Surface energy and mean nearest-neighbour distance of films with (100) faces: Calculated Values

For 7 films with (100) faces, the surface energy and mean nearest-neighbour distance were calculated with MACE-MPA-0 using MACE 0.3.16, and the table gives the results.

```
crystal,crystal structure,film,surface energy (J/m²),mean nearest-neighbour distance (Å)
SnSiO4(100),P-42_1m,9.1 Å,0.836,1.762
NiB(100),Cmcm,5.8 Å,2.676,1.920
CaLi2GeO4(100),I-42m,10.3 Å,0.956,1.901
CoNiSi4(100),Pmmn,3.8 Å,1.459,2.307
NiPdGe(100),P4/nmm,5.5 Å,1.387,2.429
Al2CoCuRu2(100),Cmmm,8.2 Å,2.168,2.527
InSb(100),I-4m2,11.6 Å,0.263,3.025
```

In this table, the mean nearest-neighbour distance and the surface energy show no clear relation.